**Crystals of space group P6_3mc: elastic constant C11, lattice parameter a and shear modulus**

This table holds elastic constant C11, lattice parameter a and shear modulus of 9 crystals of space group P6_3mc. None of it is measured. I calculated everything with PET-OMat-S+D3(BJ) in UPET 0.3.1.

| crystal | C11 (GPa) | a (Å) | shear modulus (GPa) |
|---|---|---|---|
| In3As2P | 92.0 | 4.263 | 26.18 |
| Al3As2P | 138.2 | 3.952 | 41.39 |
| GaInSe2 | 72.4 | 3.905 | 15.72 |
| NbInC2 | 227.3 | 3.560 | 39.72 |
| TaInC2 | 240.7 | 3.548 | 44.06 |
| VInC2 | 226.6 | 3.422 | 38.15 |
| NbGaC2 | 247.2 | 3.411 | 49.63 |
| ZrSiC2 | 255.1 | 3.362 | 47.85 |
| SiSnC2 | 332.2 | 3.324 | 122.24 |

The shear modulus ranges from 15.72 GPa for GaInSe2 to 122.24 GPa for SiSnC2. A higher elastic constant C11 tends to go with a higher shear modulus, though not in every case. One exception: NbInC2 has a higher elastic constant C11 than Al3As2P, 227.3 GPa against 138.2 GPa, but its shear modulus is lower, 39.72 GPa against 41.39 GPa. The 5 crystals that contain indium have a mean shear modulus of 32.77 GPa. The others average 65.28 GPa.